For 11 crystals that contain thallium, the formation energy, Poisson's ratio and volume per atom were calculated with PET-MAD-S 1.6 using UPET and are given below.

| crystal | formation energy (eV/atom) | Poisson's ratio | volume per atom (Å³) |
|---|---|---|---|
| TlPbI3 (Pnma) | -0.919 | 0.3050 | 41.7 |
| TlI (CsCl type) | -0.881 | 0.2875 | 38.6 |
| KTlBr2 (P-3m1) | -1.572 | 0.3096 | 37.0 |
| Tl3Br2Cl (P-6m2) | -1.105 | 0.3343 | 35.9 |
| Tl2BrCl (R-3m) | -1.137 | 0.3717 | 35.2 |
| TlCl (rock salt) | -1.193 | 0.3741 | 33.4 |
| GaInTl2Se4 (I-42m) | -0.687 | 0.3013 | 27.8 |
| GaTlAsP (R3m) | -0.107 | 0.2891 | 25.2 |
| Mg10TlCd (C2) | -0.030 | 0.2986 | 22.4 |
| In3Tl5C6 (Pm) | 1.267 | 0.2878 | 18.5 |
| NaTlF4 (R-3m) | -2.404 | 0.3326 | 13.4 |

The highest Poisson's ratio belongs to TlCl (0.3741), the lowest to TlI (0.2875). A higher Poisson's ratio mostly goes with a lower formation energy.

Compared with TlI, Mg10TlCd has a higher Poisson's ratio, 0.2986 against 0.2875, and nevertheless a higher formation energy, -0.030 eV/atom against -0.881 eV/atom. TlI and In3Tl5C6 have nearly the same Poisson's ratio (0.2875 and 0.2878) but clearly different formation energies (-0.881 eV/atom and 1.267 eV/atom).